### Density of states near the Fermi level and Fermi velocity of elemental crystals: calculated values

For 11 elemental crystals, the density of states near the Fermi level and Fermi velocity were calculated with GPAW at the MS2 level. The results are given in the table. The calculations were based on structures relaxed in advance with PBE.

| crystal | structure | DOS within 0.2 eV of the Fermi level (states/eV per atom) | mean Fermi velocity (×10⁵ m/s) |
|---|---|---|---|
| Pd | fcc | 2.05 | 2.9 |
| Pt | fcc | 1.83 | 4.2 |
| Lu | hcp | 1.70 | 2.9 |
| Ta | bcc | 1.35 | 5.9 |
| Fe | bcc | 0.87 | 4.5 |
| Bi | Pm-3m | 0.56 | 16.7 |
| In | bcc | 0.47 | 15.1 |
| In | I4/mmm | 0.46 | 14.9 |
| Al | hcp | 0.41 | 15.3 |
| Cu | P6_3/mmc | 0.32 | 9.7 |
| Ag | hcp | 0.30 | 12.4 |

A higher density of states near the Fermi level is, in most cases, accompanied by a lower Fermi velocity. Not every pair fits. For Bi the density of states near the Fermi level is 0.56 states/eV per atom and the Fermi velocity is 16.7 ×10⁵ m/s. For Cu they are 0.32 states/eV per atom and 9.7 ×10⁵ m/s. The Fermi velocity of Bi is higher, although its density of states near the Fermi level is higher.